# Volume per atom and density for crystals that contain zirconium

For 7 crystals that contain zirconium, unnamed-code calculations at the rVV10+U level give the volume per atom and density shown below.

```
crystal            volume per atom (Å³)  density (g/cm³)
KLaZr2O6 (Amm2)                  14.546              5.2
BaSrZrTiO6 (Pmmm)                13.821              5.5
BaSrZrSnO6 (Pmmm)                14.599              6.0
BaSrZrHfO6 (Pmmm)                14.805              6.6
BaSrZrPbO6 (Pmmm)                15.454              6.7
ZrTiPb2O6 (Pmm2)                 14.203              7.6
ZrHf3O8 (I-42m)                  11.552              9.0
```

The volume per atom is largest for BaSrZrPbO6, at 15.454 Å³, and smallest for ZrHf3O8, at 11.552 Å³. The density does not follow the volume per atom in any clear way. Mean atomic mass in u, divided by volume per atom in Å³ and multiplied by 1.6605, gives the density in g/cm³. For the 4 crystals that contain strontium, the mean volume per atom comes to 14.670 Å³. The remaining crystals give 13.434 Å³.